We calculate the formation energy and density of 8 crystals of four elements with WC, using SIESTA 5.4.2, and collect the results in the table below.

| crystal | structure | formation energy (eV/atom) | density (g/cm³) |
|---|---|---|---|
| NiPdPt2Ge4 | Pm | −0.423 | 11.23 |
| Sr3TiNb2O9 | P-3m1 | −3.207 | 5.60 |
| HfTiSi2O8 | I-4m2 | −3.157 | 5.55 |
| Ga2In2SbAs3 | R3m | −0.171 | 5.40 |
| Al2Ga3InAs6 | P3m1 | −0.336 | 4.74 |
| Zr2HfTiS8 | P-42m | −1.508 | 4.72 |
| Mg2SiGeO6 | C2/m | −2.381 | 4.61 |
| Cs2KGaCl6 | F-43m | −1.883 | 2.97 |

We find no clear connection between the density and the formation energy of these crystals. Of all crystals listed, NiPdPt2Ge4 shows the highest density, at 11.23 g/cm³, while Cs2KGaCl6 shows the lowest, at 2.97 g/cm³.

These calculations leave open whether all the crystals can be made, since some of them are known only from theory.